The table below lists the density and volume per atom of 16 crystals of four elements, calculated with PET-OMat-S in UPET.

```
crystal      structure  density (g/cm³)  volume per atom (Å³)
ScGeBiTe4         Cccm              6.2                 31.95
K2RuBr3Cl3         R3m              3.2                 30.08
La3Mg3Ga2Tl        P-6              5.7                 26.83
AlGa3As2P2         R3m              4.2                 22.24
TiTaAl2Ru4      P4/mmm              9.9                 14.45
NiPdSiGe        P2_1/m              7.6                 14.44
TiTaCo2Si2      Pmn2_1              8.5                 13.17
BaTi2PbO6       P4/mmm              6.9                 12.82
Sr2NiMoO6         I4/m              5.6                 12.56
HfSi3Ge2N8          Pm              5.0                 12.35
AlBPN              R3m              3.0                 11.63
HfNbCN          P4/mmm             10.6                 11.60
TaNbCr2O8         Imm2              6.2                 11.37
Lu2TiCoO6        Fm-3m              8.2                 11.17
MnCuGe2O6           R3              5.6                 10.58
HfTi3C2N2         Pmm2              7.4                 10.53
```

Of all entries, ScGeBiTe4 shows the largest volume per atom, 31.95 Å³, and HfTi3C2N2 the smallest, 10.53 Å³. Within this set, the volume per atom does not vary in any consistent way with the density. Expressed in u and Å³, the mean atomic mass and the volume per atom give the density as their quotient, which becomes a value in g/cm³ after multiplication by 1.6605. Separating the 5 crystals that contain oxygen from the others gives mean values of the volume per atom of 11.70 Å³ and 18.12 Å³, respectively. A similar density does not imply a similar volume per atom, as La3Mg3Ga2Tl (5.7 g/cm³, 26.83 Å³) and MnCuGe2O6 (5.6 g/cm³, 10.58 Å³) show. Whether each of these crystals can actually be prepared lies outside the scope of such calculations, and several of them are known only as hypothetical structures.